Calculated gap between filled and empty levels, change in volume per atom and distance to the site's neighbours for nitrogen-doped crystals

For 11 nitrogen-doped crystals, the gap between filled and empty levels, change in volume per atom and distance to the site's neighbours were calculated with r2SCAN in the unnamed code. The results are given below.

```
crystal,crystal structure,defect,gap between filled and empty levels (eV),change in volume (%),mean distance to neighbours (Å)
Ba2LaRuO6,P-1,"N-doped, cell of 40 atoms",0.466,0.39,1.665
TiSiC2,Cm,"N-doped, cell of 40 atoms",0.000,-0.52,1.933
Ag2O,Pn-3m,"N-doped, cell of 24 atoms",0.000,-0.97,2.002
Zn2Cd2SeS3,P3m1,"N-doped, cell of 32 atoms",0.000,-3.33,2.033
Na2MgC2O6,R-3,"N-doped, cell of 44 atoms",2.428,0.75,1.307
Cu2O,Pn-3m,"N-doped, cell of 24 atoms",0.000,-0.46,1.799
Cd2AgCCl,P4mm,"N-doped, cell of 40 atoms",0.000,0.44,2.287
MgZnGe2O6,R3,"N-doped, cell of 40 atoms",1.827,0.58,1.973
Si5SnC6,P3m1,"N-doped, cell of 48 atoms",0.000,-0.45,1.948
SrS,rock salt,"N-doped, cell of 54 atoms",0.000,-1.04,2.884
BaTiO3,R3m,"N-doped, cell of 35 atoms",1.225,0.85,2.033
```

As a rule, the gap between filled and empty levels rises as the change in volume per atom rises, although individual crystals deviate. One exception is N-doped Cd2AgCCl compared with N-doped Ba2LaRuO6. Its change in volume per atom of 0.44 % exceeds the 0.39 % of N-doped Ba2LaRuO6, while its gap between filled and empty levels of 0.000 eV is smaller than the 0.466 eV of N-doped Ba2LaRuO6. Averaged over the 6 crystals that contain oxygen, the change in volume per atom is 0.19 %. For the rest of the table the mean is -0.98 %. Across the table, N-doped BaTiO3 is at the top end of the change in volume per atom range with 0.85 %, and N-doped Zn2Cd2SeS3 is at the bottom end with -3.33 %.